### Results for crystals that contain calcium: calculated density, mean nearest-neighbour distance and band gap

The table below lists the density, mean nearest-neighbour distance and band gap of 13 crystals that contain calcium, calculated with optPBE-vdW in VASP 6.6.1. The column for mean atomic mass is derived from the chemical formulae rather than from the calculations.

```json
[
  {"crystal": "Cs2Ca2SbAs", "structure": "P4mm", "density (g/cm³)": 3.703, "mean atomic mass (u)": 90.44, "mean nearest-neighbour distance (Å)": 3.32, "band gap (eV)": 1.57},
  {"crystal": "SrCa2Te3", "structure": "C2/m", "density (g/cm³)": 4.412, "mean atomic mass (u)": 91.76, "mean nearest-neighbour distance (Å)": 3.22, "band gap (eV)": 1.70},
  {"crystal": "SrCa2Te3", "structure": "C2/c", "density (g/cm³)": 4.409, "mean atomic mass (u)": 91.76, "mean nearest-neighbour distance (Å)": 3.21, "band gap (eV)": 1.71},
  {"crystal": "SrCa2Te3", "structure": "Immm", "density (g/cm³)": 4.407, "mean atomic mass (u)": 91.76, "mean nearest-neighbour distance (Å)": 3.21, "band gap (eV)": 1.70},
  {"crystal": "Cs2Ca2AsP", "structure": "P4mm", "density (g/cm³)": 3.452, "mean atomic mass (u)": 75.31, "mean nearest-neighbour distance (Å)": 3.20, "band gap (eV)": 1.62},
  {"crystal": "CaCoNiSn2", "structure": "I-4m2", "density (g/cm³)": 6.303, "mean atomic mass (u)": 79.02, "mean nearest-neighbour distance (Å)": 2.70, "band gap (eV)": 0.00},
  {"crystal": "CaCoNiGe2", "structure": "I-4m2", "density (g/cm³)": 6.003, "mean atomic mass (u)": 60.59, "mean nearest-neighbour distance (Å)": 2.52, "band gap (eV)": 0.00},
  {"crystal": "CaPb3F8", "structure": "Pm-3m", "density (g/cm³)": 6.653, "mean atomic mass (u)": 67.81, "mean nearest-neighbour distance (Å)": 2.48, "band gap (eV)": 4.52},
  {"crystal": "Ca3PbF8", "structure": "Pm-3m", "density (g/cm³)": 4.437, "mean atomic mass (u)": 39.95, "mean nearest-neighbour distance (Å)": 2.42, "band gap (eV)": 5.12},
  {"crystal": "CaO", "structure": "rock salt", "density (g/cm³)": 3.290, "mean atomic mass (u)": 28.04, "mean nearest-neighbour distance (Å)": 2.42, "band gap (eV)": 3.71},
  {"crystal": "CaF2", "structure": "fluorite", "density (g/cm³)": 3.099, "mean atomic mass (u)": 26.02, "mean nearest-neighbour distance (Å)": 2.39, "band gap (eV)": 7.17},
  {"crystal": "Ca2ScBiO6", "structure": "R-3", "density (g/cm³)": 5.222, "mean atomic mass (u)": 43.01, "mean nearest-neighbour distance (Å)": 2.16, "band gap (eV)": 2.03},
  {"crystal": "CaLa2MnO6", "structure": "R-3", "density (g/cm³)": 5.827, "mean atomic mass (u)": 46.88, "mean nearest-neighbour distance (Å)": 2.06, "band gap (eV)": 1.91}
]
```

On the whole, a higher mean atomic mass is accompanied by a larger mean nearest-neighbour distance. One departure from the trend concerns CaLa2MnO6 and CaO. With 46.88 u against 28.04 u, CaLa2MnO6 has the higher mean atomic mass, but its mean nearest-neighbour distance (2.06 Å) is smaller than that of CaO (2.42 Å). Cs2Ca2SbAs shows the largest mean nearest-neighbour distance in the set, 3.32 Å, while the smallest mean nearest-neighbour distance, 2.06 Å, is found for CaLa2MnO6.